# The maximum atomic spin moment and work function of sheets that contain vanadium

In this table you will find 9 sheets that contain vanadium. I computed their maximum atomic spin moment and work function with PBE, running VASP. These values rest on structures that had already been relaxed, using PBEsol rather than the present method.

| crystal | max. spin moment of an atom (μB) | work function (eV) |
|---|---|---|
| TiVSe2S2 | 0.524 | 5.287 |
| TaVSn2S8 | 1.236 | 5.784 |
| V3Se4S2 | 0.476 | 5.045 |
| HfTiVS6 | 0.869 | 5.742 |
| HfVSe4 | 1.209 | 5.308 |
| Ti2VSnSe4S4 | 1.057 | 5.576 |
| HfVS4 | 1.025 | 5.778 |
| HfVTe4 | 1.442 | 4.764 |
| TiVTe4 | 1.217 | 4.692 |

Here work function and maximum atomic spin moment do not follow each other in any obvious way. Splitting the table into the 6 crystals that contain sulfur and the rest, I find mean values of maximum atomic spin moment of 0.864 μB and 1.289 μB. With 5.287 eV and 5.308 eV, TiVSe2S2 and HfVSe4 are almost equal in work function. Their maximum atomic spin moment, however, is 0.524 μB and 1.209 μB.